This table gives change in volume per atom and distance to the site's neighbours for 15 point defects in crystals that contain indium. The values are not measured. They were calculated with PBEsol, using GPAW.

```
crystal	crystal structure	defect	change in volume (%)	mean distance to neighbours (Å)
Nb2InC	P6_3/mmc	N-doped, cell of 32 atoms	-0.4	2.16
ScIn3N4	Pm-3m	25% C	2.0	2.32
Ga2InAs3	Cmc2_1	Zn-doped, cell of 24 atoms	-0.9	2.43
AlInAsP	R3m	Sn-doped, −1.5% biaxial strain in the (0001) plane, cell of 28 atoms	0.6	2.58
GaInAs2	Cm	Cd-doped, cell of 24 atoms	-0.6	2.59
AlInP2	R3m	14.3% Sn	2.0	2.62
Ga3In2As5	I-4m2	Sn-doped, cell of 30 atoms	2.4	2.66
Al2InP3	P3m1	Pb-doped, cell of 24 atoms	3.1	2.67
Al4In4AsP7	P2	Sn-doped, cell of 32 atoms	2.0	2.67
ZnGaInTe4	I-4	Ag-doped, cell of 35 atoms	-0.4	2.73
GaInSb2	P-4m2	Cd-doped, cell of 32 atoms	0.7	2.76
GaIn3SbAs3	Pmm2	8.33% Te, +1% biaxial strain in the (001) plane	1.4	2.83
Li3In	Fm-3m	Cd-doped, cell of 32 atoms	-0.5	2.83
Na2In3AgS6	C2/m	Sb-doped, cell of 36 atoms	2.5	2.88
In2Ag9Sn	P-3m1	25% Hg	-0.1	2.93
```

Knowing the change in volume per atom of a crystal in this table does not tell us much about its distance to the site's neighbours. The largest distance to the site's neighbours in the table belongs to In2Ag9Sn with 25% Hg (2.93 Å), and the smallest to N-doped Nb2InC (2.16 Å).